Calculated ionisation energy, electron affinity and band gap for films with (001) faces

We calculated the ionisation energy, electron affinity and band gap of 12 films with (001) faces with PBEsol, using SIESTA 5.4.2, and collected the results in the table below. Structural relaxation had been performed beforehand with r2SCAN.

| crystal | crystal structure | film | ionisation energy (eV) | electron affinity (eV) | band gap (eV) |
|---|---|---|---|---|---|
| HfTiO4(001) | C2/m | 19.4 Å | 6.67 | 3.5 | 3.1 |
| Ta2O5(001) | C2/c | 8.1 Å | 8.07 | 5.1 | 3.0 |
| LuVO4(001) | I4_1/a | 5.5 Å | 7.27 | 4.3 | 3.0 |
| MgH2(001) | rutile | 4.5 Å | 4.83 | 1.9 | 2.9 |
| Y2HfO5(001) | Cmcm | 5.4 Å | 3.81 | 0.9 | 2.9 |
| TaInO4(001) | P2/c | 7.8 Å | 6.48 | 4.0 | 2.5 |
| AgReO4(001) | I4_1/a | 5.7 Å | 7.07 | 5.1 | 2.0 |
| YWN3(001) | C2/c | 5.8 Å | 5.12 | 3.4 | 1.7 |
| MgZnO2(001) | I4_1/amd | 6.4 Å | 4.37 | 2.8 | 1.5 |
| Cu2S(001) | P4_32_12 | 7.8 Å | 4.73 | 3.6 | 1.1 |
| NaSb(001) | P2_1/c | 16.4 Å | 3.17 | 2.5 | 0.7 |
| ZnSb(001) | Pbca | 12.1 Å | 4.52 | 4.2 | 0.4 |

- The extremes of the band gap were 3.1 eV for HfTiO4(001) and 0.4 eV for ZnSb(001).
- Across the table, the ionisation energy and the band gap mostly increased together.
- Against this tendency, the ionisation energy of YWN3(001) (5.12 eV) exceeded that of Y2HfO5(001) (3.81 eV), while the band gap of YWN3(001), at 1.7 eV, was smaller than that of Y2HfO5(001), at 2.9 eV.
- A mean band gap of 2.6 eV was found for the 7 crystals that contain oxygen, and one of 1.4 eV for the rest.